For 13 crystals of space group I4/mmm that contain chlorine, the formation energy and minimum optical phonon frequency were calculated with PBEsol using VASP, and the values are given below. The mean atomic mass is included for reference and follows from the formula rather than from the calculations.

```
crystal,formation energy (eV/atom),min. optical phonon at Γ (cm⁻¹),mean atomic mass (u)
Na3Cl2F,-2.056,-99.1,26
K3BrCl2,-1.933,39.6,45
Na3BrCl2,-1.775,55.1,37
K2CdCl4,-1.605,-28.6,47
K2Na2Cl2O,-1.507,-55.4,30
Mg3H2Cl4,-1.200,47.4,24
Li2SnBr4Cl2,-1.049,-180.1,58
Tl2CdCl4,-1.012,-34.4,95
Ag3Cl2F,-0.569,21.3,69
Ag5BrCl4,-0.406,12.4,76
Cu3BrCl2,-0.233,-59.7,57
Au3BrCl2,0.183,24.7,124
Au5BrCl4,0.187,-46.1,121
```

For Na3BrCl2 a minimum optical phonon frequency of 55.1 cm⁻¹ was obtained, the highest in the set, and for Li2SnBr4Cl2 one of -180.1 cm⁻¹, the lowest. In this set, the formation energy and the minimum optical phonon frequency appear to be unrelated. The phonon frequencies are tabulated with imaginary frequencies given a negative sign. An imaginary frequency signals that the structure, as set up, is not stable.